The change in volume per atom and distance to the site's neighbours of zirconium-doped crystals

For 14 zirconium-doped crystals, the following table gives the change in volume per atom and distance to the site's neighbours as calculated with SevenNet-0+D3(BJ) in SevenNet.

```
crystal    crystal structure                      defect  change in volume (%)  mean distance to neighbours (Å)
LiTaO3                   R3c  Zr-doped, cell of 40 atoms                 0.931                           2.1013
SrSnO3                  Pnma  Zr-doped, cell of 40 atoms                 0.564                           2.1034
K2TaNbO6                 R3m  Zr-doped, cell of 40 atoms                 1.832                           2.1035
HfTiPb2O6               Pmm2  Zr-doped, cell of 40 atoms                 0.674                           2.1088
LiNbO3                   R3c  Zr-doped, cell of 40 atoms                 0.707                           2.1099
HfNb3O6                  R-3  Zr-doped, cell of 40 atoms                 0.377                           2.1202
LuTa2InO8                 P2  Zr-doped, cell of 48 atoms                -0.274                           2.1413
YScTa2O8                  P2  Zr-doped, cell of 48 atoms                -0.070                           2.1521
Hf2SiGeO8                I-4  Zr-doped, cell of 24 atoms                 0.667                           2.2169
YScInN3                 P3m1  Zr-doped, cell of 24 atoms                -1.734                           2.3028
Hf3SeS5                 P3m1  Zr-doped, cell of 36 atoms                 0.137                           2.5675
HfSeS                  P-3m1  Zr-doped, cell of 24 atoms                 0.182                           2.5779
InAs             zinc blende  Zr-doped, cell of 54 atoms                -0.184                           2.5890
InSe                   P-6m2  Zr-doped, cell of 32 atoms                -0.878                           2.6221
```

The distance to the site's neighbours and the change in volume per atom mostly pull in opposite directions here: a larger distance to the site's neighbours usually comes with a smaller change in volume per atom. Zr-doped HfSeS goes against this: its distance to the site's neighbours is larger than that of Zr-doped LuTa2InO8 (2.5779 Å against 2.1413 Å), yet its change in volume per atom is larger (0.182 % against -0.274 %). On average, the distance to the site's neighbours is 2.1286 Å for the 9 crystals that contain oxygen and 2.5319 Å for the rest. The distance to the site's neighbours ranges from 2.1013 Å for Zr-doped LiTaO3 up to 2.6221 Å for Zr-doped InSe.